The table below lists the density of states near the Fermi level, mean nearest-neighbour distance and density of 11 crystals of space group P4/nmm, calculated with PBEsol in the unnamed plane-wave code.

```
crystal   DOS within 0.2 eV of the Fermi level (states/eV per atom)  mean nearest-neighbour distance (Å)  density (g/cm³)
ScHfSb                                                        0.837                                2.919              8.6
ThP2                                                          0.433                                2.836              7.7
ThCu2Sn2                                                      0.294                                2.692              9.8
Cu2Sn                                                         0.318                                2.556              8.8
LaCrBiO                                                       0.529                                2.542              8.3
ThCo2As2                                                      0.415                                2.493             10.5
LaCrSbO                                                       0.430                                2.492              6.9
CrAl                                                          0.532                                2.483              5.1
AlCu2                                                         0.373                                2.458              6.5
LaCrAsO                                                       0.373                                2.387              6.6
CaGaC                                                         0.770                                2.119              4.0
```

As a rule, though with some exceptions, the mean nearest-neighbour distance is larger for crystals whose density is higher. Compared with ThP2, ThCo2As2 has a higher density (10.5 g/cm³ versus 7.7 g/cm³) but a smaller mean nearest-neighbour distance (2.493 Å versus 2.836 Å), contrary to the general pattern. At 2.919 Å, ScHfSb has the largest mean nearest-neighbour distance in the table, and CaGaC, at 2.119 Å, has the smallest.